Computed outward shift of the neighbours and maximum shift of a host atom of point defects in crystals that contain molybdenum

The data cover 12 point defects in crystals that contain molybdenum. For each one the table gives the outward shift of the neighbours and maximum shift of a host atom. We calculated them with PET-MAD-S 1.6, using UPET 0.3.1.

| crystal | crystal structure | defect | mean outward shift of neighbours (Å) | max. shift of a host atom (Å) |
|---|---|---|---|---|
| KAgMo2C2 | P-6m2 | C vacancy, cell of 23 atoms | -0.2 | 0.16 |
| W2MoSi6 | Fmmm | Si vacancy (next to 1 Mo, 5 Si and 4 W), cell of 26 atoms | 0.0 | 0.14 |
| Ti3Al8Mo | Imm2 | Al vacancy (site 7 of 8), cell of 23 atoms | 0.0 | 0.10 |
| TiMoN2 | P-3m1 | Mo-on-Ti antisite, cell of 36 atoms | 0.1 | 0.06 |
| TaMoCN | P-6m2 | Mo-on-Ta antisite (next to 6 N), cell of 32 atoms | 0.0 | 0.12 |
| MoO3 | Pnna | O vacancy (next to 2 Mo), cell of 31 atoms | 0.2 | 0.23 |
| WMoC2 | Pmm2 | C vacancy (next to 4 Mo and 2 W), cell of 31 atoms | 0.0 | 0.04 |
| Ti2NbMoN4 | P3m1 | N vacancy (next to 6 Ti), cell of 31 atoms | 0.0 | 0.06 |
| PtMoO4 | Cmmm | Mo-on-Pt antisite, cell of 24 atoms | 0.0 | 0.14 |
| Mo5As4 | I4/m | As vacancy, cell of 26 atoms | 0.0 | 0.14 |
| TaMoS4 | – | Ta vacancy, sheet, cell of 35 atoms | 0.0 | 0.15 |
| TaMo7N8 | P3m1 | Mo vacancy (site 3 of 3), cell of 31 atoms | 0.0 | 0.17 |

The maximum shift of a host atom is largest for the O vacancy in MoO3 and smallest for the C vacancy in WMoC2. The values are 0.23 Å and 0.04 Å. The maximum shift of a host atom does not follow the outward shift of the neighbours in any clear way in these data. 3 crystals in the table contain titanium. Their mean maximum shift of a host atom is 0.07 Å, against 0.14 Å for the rest.